We calculate the band gaps of 8 crystals that contain gallium with HSE12 in VASP, and the table below gives the results. These calculations start from structures that we relax beforehand with r2SCAN. Unlike the other columns, the mean atomic mass follows directly from the formula.

| crystal | structure | mean atomic mass (u) | band gap (eV) |
|---|---|---|---|
| AlGaB2N4 | R3m | 21.8 | 4.4 |
| Ga2In5Sb7 | R3m | 111.8 | 0.3 |
| AlGaTeSeS | Cc | 67.1 | 3.1 |
| Al2Ga4Sb3As3 | P3m1 | 76.9 | 0.8 |
| AlGa3Te2Se2S2 | P1 | 71.3 | 3.0 |
| GaN | rock salt | 41.9 | 2.3 |
| GaSbO4 | C2/m | 42.6 | 3.8 |
| Ga2TeSeS | Cc | 75.6 | 3.1 |

The band gap ranges from 0.3 eV for Ga2In5Sb7 to 4.4 eV for AlGaB2N4. As a tendency, the table pairs a higher mean atomic mass with a smaller band gap. Ga2TeSeS and GaN go against this tendency. The mean atomic mass of Ga2TeSeS is higher (75.6 u against 41.9 u), yet its band gap is larger (3.1 eV against 2.3 eV).